This table holds calculated bulk modulus and minimum optical phonon frequency for 17 crystals that contain oxygen. The calculations used SevenNet-l3i5 as implemented in SevenNet 0.13.0.

| crystal | structure | bulk modulus (GPa) | min. optical phonon at Γ (cm⁻¹) |
|---|---|---|---|
| InAgO | P4/mmm | 48.9 | −176 |
| La2TiPbO6 | R-3 | 86.9 | 63 |
| Mg2SiGeO6 | Cc | 95.9 | 95 |
| LaTa2CuO7 | I-4m2 | 113.8 | 43 |
| Ti2SnPb3O9 | P-3m1 | 121.1 | −87 |
| Ga2Cd4O7 | P6_3/mmc | 121.5 | 12 |
| Zn2CuO3 | Imm2 | 123.6 | 77 |
| Mg2Zn3O5 | R3m | 125.4 | 61 |
| Sr2CdReO6 | Fm-3m | 126.3 | −174 |
| MgIn2GeO6 | R3 | 143.3 | 134 |
| YScTa2O8 | C2 | 150.1 | 100 |
| ZnSi2O5 | Cmcm | 168.3 | 96 |
| NaLaHf2O6 | P4/mmm | 170.1 | −84 |
| YTaO4 | Cmmm | 171.8 | −133 |
| BaHfAl2O6 | P4/mmm | 186.3 | −203 |
| ReMoO6 | P4/mmm | 211.5 | −189 |
| MnGeO4 | Cmmm | 229.2 | 135 |

No clear relation between the bulk modulus and the minimum optical phonon frequency is seen in this table. ZnSi2O5 (168.3 GPa) and NaLaHf2O6 (170.1 GPa) match in bulk modulus. Their minimum optical phonon frequency differs: 96 cm⁻¹ for ZnSi2O5, −84 cm⁻¹ for NaLaHf2O6.

In the phonon table, a negative frequency stands for an imaginary one. Its presence means the structure is not stable in this form.